### Mean nearest-neighbour distance and density for a set of crystals that contain copper

Here we list mean nearest-neighbour distance and density for 17 crystals that contain copper. The calculations used PBE+D4 and were run in CP2K 2026.2. Mean atomic mass comes from the chemical formula, not from the calculations.

```
crystal               mean nearest-neighbour distance (Å)  density (g/cm³)  mean atomic mass (u)
Rb2CuSbBr6 (P-3m1)                                 2.9596             4.30                    84
CuHgBr2 (P-4m2)                                    2.8316             6.83                   106
CdCuAg (Cmcm)                                      2.6795             9.31                    95
CuAgBr2 (P-4m2)                                    2.6573             5.82                    83
Cu2Te (antifluorite)                               2.6492             7.39                    85
CuI (wurtzite)                                     2.6168             5.73                    95
CaCu5 (F-43m)                                      2.6049             6.93                    60
Cd4Cu7Ag (Amm2)                                    2.6048             9.19                    84
Sr2CuBr2O2 (I4/mmm)                                2.4955             5.18                    62
LiCuBr2 (P-4m2)                                    2.4932             4.31                    58
CuAgCl2 (P-4m2)                                    2.3855             4.51                    61
Cu2S (antifluorite)                                2.3826             6.35                    53
Cu2AuAsSe2S2 (Cmm2)                                2.3332             6.11                    78
Cu2AuAsS4 (P-42m)                                  2.3060             5.60                    66
CuSbSeO (R3m)                                      2.2964             6.16                    70
Cu2IN (C2)                                         2.0518             5.55                    67
SrCu2O2 (I4_1/amd)                                 1.9779             5.50                    49
```

The mean nearest-neighbour distance is largest for Rb2CuSbBr6 and smallest for SrCu2O2. The values are 2.9596 Å and 1.9779 Å. Crystals with a larger mean nearest-neighbour distance mostly have a higher mean atomic mass as well. There are exceptions. One exception is CaCu5. It has a larger mean nearest-neighbour distance than Cu2AuAsSe2S2 (2.6049 Å against 2.3332 Å), but its mean atomic mass is lower (60 u against 78 u).